### Calculated volume per atom, density and band gap of crystals of space group C2/m

The table lists the volume per atom, density and band gap of 13 crystals of space group C2/m, calculated with PBE+D3 in CP2K 2026.2. The mean atomic mass comes from the formula alone, not from the calculations.

```json
[
  {"crystal": "Sr3CdF8", "volume per atom (Å³)": 15.991, "density (g/cm³)": 4.6, "mean atomic mass (u)": 44, "band gap (eV)": 4.8},
  {"crystal": "Ge2Sn", "volume per atom (Å³)": 27.861, "density (g/cm³)": 5.2, "mean atomic mass (u)": 88, "band gap (eV)": 0.0},
  {"crystal": "Zn3Bi2S2Cl8", "volume per atom (Å³)": 24.429, "density (g/cm³)": 4.4, "mean atomic mass (u)": 64, "band gap (eV)": 2.5},
  {"crystal": "Ge5Pb", "volume per atom (Å³)": 26.515, "density (g/cm³)": 6.0, "mean atomic mass (u)": 95, "band gap (eV)": 0.0},
  {"crystal": "Cd3Bi2S2Cl8", "volume per atom (Å³)": 26.824, "density (g/cm³)": 4.6, "mean atomic mass (u)": 74, "band gap (eV)": 2.6},
  {"crystal": "BiS2", "volume per atom (Å³)": 24.559, "density (g/cm³)": 6.2, "mean atomic mass (u)": 91, "band gap (eV)": 1.0},
  {"crystal": "Sn6C5", "volume per atom (Å³)": 15.769, "density (g/cm³)": 7.4, "mean atomic mass (u)": 70, "band gap (eV)": 0.0},
  {"crystal": "AuSbS2", "volume per atom (Å³)": 21.380, "density (g/cm³)": 7.4, "mean atomic mass (u)": 96, "band gap (eV)": 0.0},
  {"crystal": "Hg3Bi2S2Cl8", "volume per atom (Å³)": 27.450, "density (g/cm³)": 5.5, "mean atomic mass (u)": 91, "band gap (eV)": 2.8},
  {"crystal": "CdSnO3", "volume per atom (Å³)": 13.840, "density (g/cm³)": 6.7, "mean atomic mass (u)": 56, "band gap (eV)": 0.4},
  {"crystal": "Bi4TeSe5", "volume per atom (Å³)": 29.977, "density (g/cm³)": 7.5, "mean atomic mass (u)": 136, "band gap (eV)": 0.3},
  {"crystal": "La5SbN4", "volume per atom (Å³)": 22.352, "density (g/cm³)": 6.5, "mean atomic mass (u)": 87, "band gap (eV)": 0.0},
  {"crystal": "ZnSnO3", "volume per atom (Å³)": 13.177, "density (g/cm³)": 5.8, "mean atomic mass (u)": 46, "band gap (eV)": 1.2}
]
```

A larger volume per atom generally goes with a higher mean atomic mass. Compare Cd3Bi2S2Cl8 with AuSbS2: the volume per atom is 26.824 Å³ and 21.380 Å³, so Cd3Bi2S2Cl8 has the larger volume per atom. The mean atomic mass of Cd3Bi2S2Cl8 (74 u) is nevertheless lower than that of AuSbS2 (96 u). The largest volume per atom belongs to Bi4TeSe5 (29.977 Å³), the smallest volume per atom to ZnSnO3 (13.177 Å³). The 5 crystals that contain bismuth have a mean volume per atom of 26.648 Å³. The others have a mean of 19.611 Å³.